## Point defects in crystals that contain indium: calculated outward shift of the neighbours and maximum shift of a host atom

Calculations with UPET at the PET-OMAD-S level yielded the outward shift of the neighbours and maximum shift of a host atom reported below for 11 point defects in crystals that contain indium.

```
crystal	crystal structure	defect	mean outward shift of neighbours (Å)	max. shift of a host atom (Å)
InMo6As	Pm-3	As-on-In antisite, cell of 32 atoms	-0.05	0.0
MgIn2	C2/m	Mg vacancy, cell of 26 atoms	-0.03	0.1
GaInAsP	Cm	P-on-As antisite (next to 1 Ga and 3 In), cell of 36 atoms	-0.07	0.1
In7Bi	P-6m2	In vacancy (site 2 of 3), cell of 23 atoms	-0.05	0.1
AlGa2In3N6	Cm	In-on-Ga antisite (site 2 of 2), cell of 36 atoms	0.16	0.2
InP	rock salt	In-on-P antisite, cell of 32 atoms	0.18	0.2
InAuSe2	R3m	Au-on-In antisite, cell of 28 atoms	-0.06	0.2
In7As2P5	C2	In-on-P antisite (site 3 of 3), cell of 28 atoms	0.18	0.2
AlGa2InO6	R3	In-on-Al antisite, cell of 40 atoms	0.17	0.2
Ga2InSbAs2	Imm2	In-on-Sb antisite, −1% biaxial strain in the (001) plane, cell of 30 atoms	-0.06	0.5
In3SbP2	C222	P vacancy (site 2 of 3), cell of 23 atoms	-0.27	0.6
```

The maximum shift of a host atom does not follow the outward shift of the neighbours in any evident way across this set.